The band gap and mean nearest-neighbour distance in this table rest on calculations with PBEsol in VASP 6.6.1 and cover 6 sheets that contain selenium.

```
crystal      band gap (eV)  mean nearest-neighbour distance (Å)
ScSb3Te5Se            0.68                               2.8560
WMo3Te6Se2            0.00                               2.6666
GePb3Se7S             0.00                               2.6585
ZrHfSnSe2S4           0.68                               2.5410
Zn4TeSe3              1.61                               2.5230
Pt6TeSe10S            1.24                               2.4785
```

The table shows a tendency for the mean nearest-neighbour distance to be smaller when the band gap is larger. Against the trend, the mean nearest-neighbour distance of ScSb3Te5Se is larger than that of GePb3Se7S, 2.8560 Å against 2.6585 Å, although its band gap is larger, 0.68 eV against 0.00 eV.